**Crystals that contain gold and their calculated volume per atom and density**

The table below lists the volume per atom and density of 13 crystals that contain gold, as calculated with PBE in VASP.

```
crystal,structure,volume per atom (Å³),density (g/cm³)
K2AuP,Cmcm,29.146,4.4
Na2InAuP2,P-4m2,21.645,5.4
AlGa4In2AuSb8,Cm,31.613,5.6
RbLi2Au3,P-3m1,23.765,8.0
Au2Se3,Fdd2,24.468,8.6
GaAuTe2,P4/nmm,24.941,8.7
LiAuO,I4/mmm,13.837,8.8
LaAuGe,P6_3mc,24.088,9.4
TiAu,P-3m1,17.724,11.5
AuPtSn2,P-3m1,22.192,11.8
Cu3Au3Sn2,R-3m,17.351,12.2
CuAu2Pt3,C2/m,15.770,18.3
Au5Pt,C2/m,17.497,18.7
```

In general, a larger volume per atom goes along with a lower density in these crystals, with some exceptions. The tendency does not hold for GaAuTe2 and Na2InAuP2. Here the crystal with the larger volume per atom is GaAuTe2 (24.941 Å³ against 21.645 Å³), but the density of GaAuTe2 (8.7 g/cm³) is higher than that of Na2InAuP2 (5.4 g/cm³). With a mean atomic mass of 130.47 u against 69.95 u, the atoms of GaAuTe2 are heavier on average than those of Na2InAuP2. As density is this mass divided by the volume per atom, it is this difference that makes GaAuTe2 the denser crystal despite its larger volume per atom. The comparison of AuPtSn2 with LiAuO gives another exception. Although the volume per atom of AuPtSn2 is larger at 22.192 Å³, against 13.837 Å³ for LiAuO, its density of 11.8 g/cm³ is higher than the 8.8 g/cm³ found for LiAuO. Density is the mean atomic mass divided by the volume per atom, so a crystal with more room per atom can still be denser if its atoms are heavy enough. This is the case for AuPtSn2: its atoms average 157.37 u, while those of LiAuO average 73.30 u. The largest volume per atom in this set belongs to AlGa4In2AuSb8 (31.613 Å³), and the smallest volume per atom belongs to LiAuO (13.837 Å³).